This table covers 14 films with (100) faces. Its columns hold the surface energy and mean nearest-neighbour distance, which we obtain from MACE-MPA-0 calculations in MACE 0.3.16.

| crystal | crystal structure | film | surface energy (J/m²) | mean nearest-neighbour distance (Å) |
|---|---|---|---|---|
| LaAgSb2(100) | P4/nmm | 4.4 Å | 0.69 | 2.9144 |
| CuAuSn(100) | I4/mmm | 4.1 Å | 0.67 | 2.6351 |
| NbSi2(100) | I4/mmm | 8.2 Å | 2.05 | 2.6036 |
| TiNbSi2Ge2(100) | C2 | 6.4 Å | 1.70 | 2.5957 |
| IrRu2(100) | Immm | 5.4 Å | 2.96 | 2.5878 |
| BaFeCoAs2(100) | I-4m2 | 3.9 Å | 0.96 | 2.5420 |
| Ga3Co(100) | P4_2/mnm | 6.3 Å | 1.36 | 2.4047 |
| CoNiSi4(100) | Pmmn | 5.7 Å | 1.42 | 2.3028 |
| Zr6CN5(100) | C2/m | 4.8 Å | 2.51 | 2.1740 |
| LuInO3(100) | C2/m | 17.5 Å | 0.96 | 2.1474 |
| Mg4ZnO5(100) | C2/m | 12.9 Å | 2.56 | 2.0295 |
| HfO2(100) | Pca2_1 | 7.9 Å | 1.04 | 2.0074 |
| KLaTi2O6(100) | I-42m | 5.5 Å | 0.65 | 1.9732 |
| ZnSiN2(100) | Pna2_1 | 7.9 Å | 1.86 | 1.7643 |

We find the highest surface energy for IrRu2(100), at 2.96 J/m², and the lowest surface energy for KLaTi2O6(100), at 0.65 J/m². Across the table, the mean nearest-neighbour distance and the surface energy vary without a clear pattern between them.